For each of 10 crystals that contain calcium, the table shows the elastic constant C44, density and elastic constant C33. These figures were computed with SevenNet-0, using SevenNet.

| crystal | structure | C44 (GPa) | density (g/cm³) | C33 (GPa) |
|---|---|---|---|---|
| SrCa6Si | P4/mmm | 7.71 | 2.0 | 30.2 |
| Ca6GeSnO2 | P4/mmm | 33.94 | 3.5 | 94.4 |
| Ca2ZnCl2O2 | I4/mmm | 24.96 | 3.5 | 59.9 |
| SrCaF4 | P4/mmm | 25.58 | 3.7 | 135.4 |
| Ca2VMnO6 | P4/mmm | 65.67 | 4.1 | 180.9 |
| BaCaScNbO6 | R3 | 62.47 | 5.0 | 187.8 |
| Ca2ZnCdO4 | P4/mmm | 60.68 | 5.1 | 196.1 |
| Ca2TaAlO6 | P4/mmm | 81.46 | 5.4 | 282.9 |
| CaLaBi | I4/mmm | 12.59 | 6.4 | 62.7 |
| CaSn2PbO6 | P4/mmm | 67.51 | 7.0 | 288.6 |

At one end of the density column stands CaSn2PbO6 with 7.0 g/cm³. At the other end stands SrCa6Si with 2.0 g/cm³. In most pairs of crystals, the one with the higher density also has the higher elastic constant C33. CaLaBi and Ca2VMnO6 go against this. Although CaLaBi has the higher density of the two (6.4 g/cm³ and 4.1 g/cm³), its elastic constant C33 of 62.7 GPa is lower than the 180.9 GPa of Ca2VMnO6.

These are calculated crystals, and the calculations do not show that all of them can be made. Some have never existed outside of paper.